This table gives calculated values of the densities of states near the Fermi level for 6 crystals of space group P-62m. The calculations were carried out with WC in SIESTA 5.4.2. All structures had first been relaxed using PBE, and these calculations start from the relaxed geometries. The mean atomic mass is not a result of the calculations. It follows directly from the chemical formula. Calculations of this kind do not show whether all of these crystals can be made, and some of them exist only on paper.

```
crystal      mean atomic mass (u)  DOS within 0.2 eV of the Fermi level (states/eV per atom)
Ti3Co3Si2Ge                  49.9                                                        0.8
YAlNi                        58.2                                                        0.8
Zr3Co3Si2Ge                  64.4                                                        0.7
Hf3Co3Si2Ge                  93.5                                                        0.7
ZrRuSi                       73.5                                                        0.5
Mg2Zn                        38.0                                                        0.4
```

The density of states near the Fermi level does not follow the mean atomic mass in any evident way here. Of the crystals listed, 3 contain germanium. Their mean density of states near the Fermi level is 0.7 states/eV per atom, while the mean for all others is 0.6 states/eV per atom.